**Computed volume per atom and density of states near the Fermi level for crystals of space group Cmcm**

Listed here are volume per atom and density of states near the Fermi level for 12 crystals of space group Cmcm. The values were obtained from calculations with AM05 in VASP.

<table>
<tr><th>crystal</th><th>volume per atom (Å³)</th><th>DOS within 0.2 eV of the Fermi level (states/eV per atom)</th></tr>
<tr><td>ThAu</td><td>25.027</td><td>1.03</td></tr>
<tr><td>NiB</td><td>7.803</td><td>0.28</td></tr>
<tr><td>Cu2Pt</td><td>12.681</td><td>0.31</td></tr>
<tr><td>ThPt</td><td>23.823</td><td>0.69</td></tr>
<tr><td>Re3B</td><td>12.158</td><td>0.55</td></tr>
<tr><td>TiCu2</td><td>12.866</td><td>0.55</td></tr>
<tr><td>ThRh</td><td>22.342</td><td>0.60</td></tr>
<tr><td>AlCu2</td><td>12.274</td><td>0.29</td></tr>
<tr><td>Pd</td><td>15.164</td><td>1.64</td></tr>
<tr><td>Al2Ru</td><td>13.675</td><td>0.36</td></tr>
<tr><td>ThAl</td><td>25.901</td><td>1.02</td></tr>
<tr><td>NiCu2</td><td>10.957</td><td>0.47</td></tr>
</table>

In general, the volume per atom is larger where the density of states near the Fermi level is higher. One exception is given by Re3B and Al2Ru, with values of density of states near the Fermi level of 0.55 states/eV per atom and 0.36 states/eV per atom and values of volume per atom of 12.158 Å³ and 13.675 Å³. Here the crystal with the higher density of states near the Fermi level, Re3B, has the smaller volume per atom. Against the tendency as well, a volume per atom of 15.164 Å³ is computed for Pd, which is smaller than the 23.823 Å³ of ThPt, although the density of states near the Fermi level of Pd (1.64 states/eV per atom) is higher than that of ThPt (0.69 states/eV per atom).